The Debye temperature, elastic constant C44 and mean nearest-neighbour distance of 16 crystals of space group Pm-3m were calculated with PET-MAD-S 1.6, using UPET, and are given in the table.

| crystal | elastic Debye temperature (K) | C44 (GPa) | mean nearest-neighbour distance (Å) |
|---|---|---|---|
| Ca3AsI3 | 230.0 | 15.00 | 3.1125 |
| Lu4PN3 | 458.7 | 116.95 | 2.4810 |
| La4SbAs3 | 269.2 | 29.21 | 3.1308 |
| Ti4BN3 | 897.3 | 151.75 | 2.1512 |
| SnPb3SeS3 | 215.2 | 15.85 | 3.0010 |
| LaB6 | 666.6 | 72.17 | 1.8832 |
| La3TlC | 256.5 | 38.50 | 2.8175 |
| Hf3CuN4 | 524.5 | 127.97 | 2.2332 |
| Ca3PCl3 | 393.9 | 22.92 | 2.8431 |
| La3ScC | 205.7 | 14.89 | 2.8560 |
| TaNb3C4 | 537.3 | 77.16 | 2.2428 |
| La3PbC | 249.9 | 37.37 | 2.8168 |
| Li3TlSe3 | 246.3 | 16.72 | 2.7780 |
| La3AlN | 305.0 | 42.49 | 2.7452 |
| Sc4CN3 | 862.3 | 154.14 | 2.2623 |
| Ti4C3N | 921.2 | 167.09 | 2.1580 |

On the whole, Debye temperature runs against mean nearest-neighbour distance: the larger the mean nearest-neighbour distance, the lower the Debye temperature, with exceptions. La4SbAs3 and La3ScC go against this: La4SbAs3 has the larger mean nearest-neighbour distance (3.1308 Å against 2.8560 Å) but the higher Debye temperature (269.2 K against 205.7 K). Of all entries, La4SbAs3 has the largest mean nearest-neighbour distance, 3.1308 Å, and LaB6 the smallest mean nearest-neighbour distance, 1.8832 Å.